The table below gives the mean nearest-neighbour distance, formation energy and minimum optical phonon frequency of 17 crystals that contain indium. All values were obtained from MACE-MPA-0 calculations carried out in MACE.

```
crystal	mean nearest-neighbour distance (Å)	formation energy (eV/atom)	min. optical phonon at Γ (cm⁻¹)
InCd2C (Cmcm)	2.4547	0.8356	-26
In5Cu6Ag (P3m1)	2.6608	0.1940	12
In7Ag4Sn (P-43m)	2.9145	-0.0324	49
Ga3In3B2N8 (P3m1)	1.8489	-0.0570	-134
In3Sb2As (Imm2)	2.7484	-0.1494	46
In3Ir2 (P-3m1)	2.7385	-0.1519	83
Zn2InPN4 (I-4)	1.8356	-0.2842	139
Al4In4SbAs7 (Pm)	2.5372	-0.3097	41
GaIn3Te2Se2 (F222)	2.9061	-0.3354	-54
GaInSe3 (P6_3/mmc)	2.6181	-0.4075	-90
Sc2In3B3N8 (Pm)	1.7941	-0.4431	-524
InCu3O2 (P2)	1.9422	-0.5218	27
RbInPdO3 (Imm2)	2.1330	-0.9497	-250
Y2ScInN4 (I-4m2)	2.3307	-1.2427	-49
TaInPb2O6 (I4/m)	2.1529	-2.0058	-79
YInSiGeO7 (P1)	1.7882	-2.5799	100
Y2ScInO6 (R3)	2.1530	-3.1766	142
```

The minimum optical phonon frequency gives no useful indication of the mean nearest-neighbour distance for the crystals listed here. A negative frequency in this table should be read as an imaginary one, and any such mode indicates that the structure is unstable in the form considered.